## Table: mean nearest-neighbour distance and density of crystals that contain germanium

For 9 crystals that contain germanium, we calculated the mean nearest-neighbour distance and density with PW91, using SIESTA 5.4.2. The results are collected in the following table. Keep in mind that the mean atomic mass comes from the chemical formula, not from the calculations.

| crystal | mean atomic mass (u) | mean nearest-neighbour distance (Å) | density (g/cm³) |
|---|---|---|---|
| Ni2Pd2Si3Ge (Pm) | 60.9 | 2.37 | 7.111 |
| Mg2Ge (antifluorite) | 40.4 | 2.79 | 3.003 |
| SiGe6Sn5 (P31m) | 88.1 | 2.59 | 5.076 |
| GeO2 (P1) | 34.9 | 1.79 | 2.980 |
| Si2GeSn (R3m) | 61.9 | 2.49 | 4.074 |
| Ge2PbC (P-6m2) | 91.1 | 2.23 | 6.789 |
| SiGe (P-3m1) | 50.4 | 2.43 | 3.734 |
| CaGaGeH (P3m1) | 45.9 | 2.11 | 4.239 |
| Ge3SnO8 (C2) | 38.7 | 1.81 | 4.259 |

On the whole, a higher density tends to come with a higher mean atomic mass. An exception: Ge3SnO8 has a density of 4.259 g/cm³ and SiGe one of 3.734 g/cm³, so the density of Ge3SnO8 is higher. Even so, the mean atomic mass of Ge3SnO8 (38.7 u) is lower than that of SiGe (50.4 u). SiGe is less dense than Ge3SnO8 even though its atoms are heavier. This comes down to volume per atom alone, with 22.40 Å³ for SiGe against 15.09 Å³ for Ge3SnO8. Looking at the density column, the values range from 2.980 g/cm³ for GeO2 up to 7.111 g/cm³ for Ni2Pd2Si3Ge.